Comparison of transverse speed of sound, longitudinal speed of sound, band gap and Poisson's ratio across crystals of space group R-3m

Listed below are the transverse speed of sound, longitudinal speed of sound, band gap and Poisson's ratio of 6 crystals of space group R-3m. None of the values is taken from experiment: each was calculated with PBEsol, with GPAW 26.7.0 used for the runs.

| crystal | transverse speed of sound (km/s) | longitudinal speed of sound (km/s) | band gap (eV) | Poisson's ratio |
|---|---|---|---|---|
| LiGaS2 | 3.5 | 5.857 | 1.2 | 0.220 |
| TaW2B6 | 3.5 | 6.423 | 0.0 | 0.295 |
| LiYS2 | 3.1 | 5.382 | 1.7 | 0.241 |
| LiYTe2 | 2.1 | 3.540 | 0.7 | 0.247 |
| CdSnAs2 | 2.0 | 3.998 | 0.0 | 0.322 |
| Rb4HgP2 | 1.4 | 2.668 | 0.8 | 0.294 |

- A similar Poisson's ratio does not guarantee a similar band gap. For TaW2B6 and Rb4HgP2, the Poisson's ratio is 0.295 and 0.294, but the band gap is 0.0 eV and 0.8 eV.
- The Poisson's ratio and the band gap are seen to move in opposite directions in most cases, so that crystals with a higher Poisson's ratio tend to show a smaller band gap.
- If LiYS2 is compared with LiGaS2, the tendency is seen to be reversed. The Poisson's ratio of LiYS2 (0.241) is higher than that of LiGaS2 (0.220), whereas its band gap (1.7 eV) is larger than that of LiGaS2 (1.2 eV).
- The 3 crystals that contain lithium have a mean band gap of 1.2 eV, whereas the mean for the others is 0.3 eV.